Computed mean nearest-neighbour distance, minimum direct gap and refractive index of crystals of three elements

This page collects calculated values of mean nearest-neighbour distance, minimum direct gap and refractive index for 6 crystals of three elements. All calculations were carried out in the unnamed code with r2SCAN.

| crystal | mean nearest-neighbour distance (Å) | minimum direct gap (eV) | long-wavelength refractive index |
|---|---|---|---|
| MgCdSe2 (R3m) | 2.5956 | 1.9 | 2.28 |
| AlCuO2 (R-3m) | 1.8716 | 2.9 | 2.29 |
| HfSi3O8 (Immm) | 1.8032 | 4.3 | 1.92 |
| Zn2CdTe3 (P3m1) | 2.6754 | 1.3 | 2.79 |
| WTeO6 (R-3) | 1.8993 | 2.9 | 2.31 |
| Sc2GaN3 (P-3m1) | 2.1919 | 2.4 | 2.92 |

Taken as a whole, the entries with a larger mean nearest-neighbour distance show a smaller minimum direct gap in most cases. Among the crystals listed, Zn2CdTe3 has the largest mean nearest-neighbour distance, at 2.6754 Å, while HfSi3O8 has the smallest, at 1.8032 Å.